Table of band gap and ionisation energy for films that contain aluminium

This table contains 10 films that contain aluminium. For each, the band gap and ionisation energy were calculated with HSE06 in the unnamed plane-wave code. The crystal structures were relaxed beforehand with r2SCAN.

<table>
<tr><th>crystal</th><th>crystal structure</th><th>film</th><th>band gap (eV)</th><th>ionisation energy (eV)</th></tr>
<tr><td>AlN(110)</td><td>zinc blende</td><td>9.3 Å</td><td>3.9</td><td>6.381</td></tr>
<tr><td>BaAlGeF(101)</td><td>P4/nmm</td><td>11.6 Å</td><td>0.2</td><td>2.250</td></tr>
<tr><td>GaAlN2(11-20)</td><td>R3m</td><td>4.7 Å</td><td>2.6</td><td>5.973</td></tr>
<tr><td>AlGa2In2Sb5(11-20)</td><td>R3m</td><td>6.8 Å</td><td>0.6</td><td>5.014</td></tr>
<tr><td>LaAlO3(11-20)</td><td>R-3c</td><td>10.7 Å</td><td>5.2</td><td>7.160</td></tr>
<tr><td>Al3InBAs5(11-20)</td><td>R3m</td><td>5.9 Å</td><td>0.6</td><td>5.021</td></tr>
<tr><td>AlGaIn3Sb5(11-20)</td><td>R3m</td><td>9.0 Å</td><td>1.3</td><td>4.981</td></tr>
<tr><td>AlP(10-10)</td><td>wurtzite</td><td>10.0 Å</td><td>2.6</td><td>6.183</td></tr>
<tr><td>Al3GaP2N2(11-20)</td><td>P3m1</td><td>7.0 Å</td><td>2.3</td><td>5.793</td></tr>
<tr><td>AlGa2InSb4(11-20)</td><td>R3m</td><td>11.0 Å</td><td>1.1</td><td>4.962</td></tr>
</table>

The ionisation energy and the band gap tend to rise together: where the ionisation energy is higher, the band gap is mostly larger as well. The tendency does not hold for Al3InBAs5(11-20) compared with AlGaIn3Sb5(11-20). Although the ionisation energy of Al3InBAs5(11-20) is higher, at 5.021 eV against 4.981 eV, its band gap of 0.6 eV is smaller than the 1.3 eV of AlGaIn3Sb5(11-20). Of all entries, LaAlO3(11-20) has the highest ionisation energy (7.160 eV) and BaAlGeF(101) the lowest ionisation energy (2.250 eV).